Below are calculated values of the density, band gap and lattice parameter a for 6 crystals with the wurtzite structure, obtained with WC in Quantum ESPRESSO 7.5. The mean atomic mass is not a result of the calculations but follows directly from the formula.

| crystal | density (g/cm³) | band gap (eV) | mean atomic mass (u) | a (Å) |
|---|---|---|---|---|
| WC | 13.06 | 0.0 | 97.93 | 3.10 |
| NbN | 6.86 | 0.0 | 53.46 | 3.16 |
| InN | 6.92 | 0.0 | 64.41 | 3.54 |
| InAs | 5.57 | 0.0 | 94.87 | 4.30 |
| InSb | 5.69 | 0.0 | 118.29 | 4.59 |
| HgTe | 7.79 | 0.0 | 164.09 | 4.62 |

HgTe stands out with the largest lattice parameter a, 4.62 Å, whereas the smallest value, 3.10 Å, is found for WC. There is a general tendency for the lattice parameter a to be larger where the mean atomic mass is higher. A counterexample is WC, whose mean atomic mass (97.93 u) is higher than that of InN (64.41 u) but whose lattice parameter a (3.10 Å) is smaller than the value for InN (3.54 Å).